### Computed minimum direct gaps for crystals of space group R-3 that contain oxygen

For 9 crystals of space group R-3 that contain oxygen, the minimum direct gaps were calculated with PBE in CP2K. The values are collected in the following table. The geometries had been optimized with r2SCAN prior to the calculations reported here. The mean atomic mass requires no calculation, since it is determined by the formula alone.

```
crystal     mean atomic mass (u)  minimum direct gap (eV)
NaSbO3                     38.55                      3.1
KSbO3                      41.77                      3.1
Mg6TeSeO12                 27.22                      3.0
La2TiZnO6                  48.71                      3.1
La2TiSnO6                  54.04                      1.3
AgNbO3                     49.75                      2.3
Mg6WTeO12                  32.46                      3.6
TiMnO3                     30.16                      1.6
MnGeO3                     35.11                      1.4
```

The values in the table reveal no clear connection between minimum direct gap and mean atomic mass. With 3.6 eV, the minimum direct gap of Mg6WTeO12 is the largest in the table. That of La2TiSnO6, 1.3 eV, is the smallest. Splitting the table by whether the crystals contain titanium gives a mean minimum direct gap of 2.0 eV for those 3 and 2.8 eV for the rest.